This section collects density of states near the Fermi level and outward shift of the neighbours for 15 silicon vacancies. All values are my own PBE results from VASP.

```
crystal,crystal structure,defect,DOS within 0.4 eV of the Fermi level (states/eV per atom),mean outward shift of neighbours (Å)
Pd6Si2Ge,P-6,"Si vacancy (site 1 of 2), cell of 26 atoms",0.35,0.1
TaW3Si8,C2/m,"Si vacancy (site 2 of 4), cell of 35 atoms",0.30,0.0
TiSi,Cmmm,"Si vacancy, cell of 31 atoms",0.70,0.0
Ta5Si3,I4/mcm,"Si vacancy (10-fold site), cell of 31 atoms",0.37,0.0
TiMoSi2,Pmn2_1,"Si vacancy (next to 3 Mo, 2 Si and 4 Ti), cell of 31 atoms",0.65,0.0
HfTiSi4,F222,"Si vacancy (next to 3 Hf, 9 Si and 2 Ti), cell of 35 atoms",0.43,0.0
TaPt4MoSi6,Pm,"Si vacancy (site 1 of 6), cell of 23 atoms",0.37,0.0
BaMg4Si3,P4/mmm,"Si vacancy (8-fold site), cell of 31 atoms",0.26,0.0
Pt2Si,I4/mmm,"Si vacancy, cell of 23 atoms",0.31,0.0
TiTaSi4,F222,"Si vacancy (next to 9 Si, 2 Ta and 3 Ti), cell of 35 atoms",0.35,0.0
TiTaSi2,Cmmm,"Si vacancy, cell of 31 atoms",0.63,0.0
TiNbSi4,Amm2,"Si vacancy (site 2 of 4), cell of 29 atoms",0.34,-0.1
Co3NiSi8,Pmmm,"Si vacancy (next to 4 Co), cell of 23 atoms",0.35,-0.1
Hf2TiWSi8,C222,"Si vacancy (next to 2 Hf, 9 Si, 2 Ti and 1 W), cell of 23 atoms",0.35,-0.1
Ni2RuMo3Si3,P3m1,"Si vacancy (next to 1 Ni and 3 Ru), cell of 35 atoms",0.56,-0.4
```

- For these crystals, outward shift of the neighbours and density of states near the Fermi level appear unrelated.
- The density of states near the Fermi level is highest for the Si vacancy in TiSi and lowest for the Si vacancy in BaMg4Si3.
- Taking only the 7 crystals that contain titanium, the mean density of states near the Fermi level is 0.49 states/eV per atom, compared with 0.36 states/eV per atom for all other entries.